Below are band gaps for 12 crystals of four elements, as obtained from calculations with HSE06@PBE in GPAW 26.7.0. Relaxation of the structures had been done separately with r2SCAN. The column for mean atomic mass is computed from the formula alone.

<table>
<tr><th>crystal</th><th>mean atomic mass (u)</th><th>band gap (eV)</th></tr>
<tr><td>Zn2PbTe2Se (Cm)</td><td>112.0</td><td>0.95</td></tr>
<tr><td>Zn2Cd3HgS6 (Cm)</td><td>71.7</td><td>1.88</td></tr>
<tr><td>Zn4TeSeS2 (Cm)</td><td>66.5</td><td>1.81</td></tr>
<tr><td>SiGeSn2O8 (Imm2)</td><td>38.8</td><td>3.62</td></tr>
<tr><td>Cs2NaAlF6 (Fm-3m)</td><td>43.0</td><td>9.24</td></tr>
<tr><td>Cd6Te4SeS (C222)</td><td>108.0</td><td>1.21</td></tr>
<tr><td>Al2InSbAs2 (Imm2)</td><td>73.4</td><td>1.08</td></tr>
<tr><td>LaYAl2O6 (Imm2)</td><td>37.8</td><td>6.00</td></tr>
<tr><td>Cs2Cd2Br3Cl3 (Pmm2)</td><td>83.7</td><td>2.17</td></tr>
<tr><td>MgZrAl2O6 (P4/mmm)</td><td>26.5</td><td>3.84</td></tr>
<tr><td>Mg4ZnCdTe6 (Cm)</td><td>86.7</td><td>2.56</td></tr>
<tr><td>ZrSnPb2O6 (Imm2)</td><td>72.0</td><td>3.85</td></tr>
</table>

Mean atomic mass and band gap tend to move in opposite directions here. Crystals with a higher mean atomic mass mostly show a smaller band gap. The tendency does not hold for Cs2NaAlF6 compared with MgZrAl2O6. With mean atomic mass values of 43.0 u and 26.5 u, their band gaps are 9.24 eV and 3.84 eV, so the band gap of Cs2NaAlF6 is larger. Of all entries, Cs2NaAlF6 shows the largest band gap (9.24 eV) and Zn2PbTe2Se the smallest (0.95 eV). Averaged over the 4 entries that contain aluminium, the band gap is 5.04 eV, compared with 2.26 eV for the rest.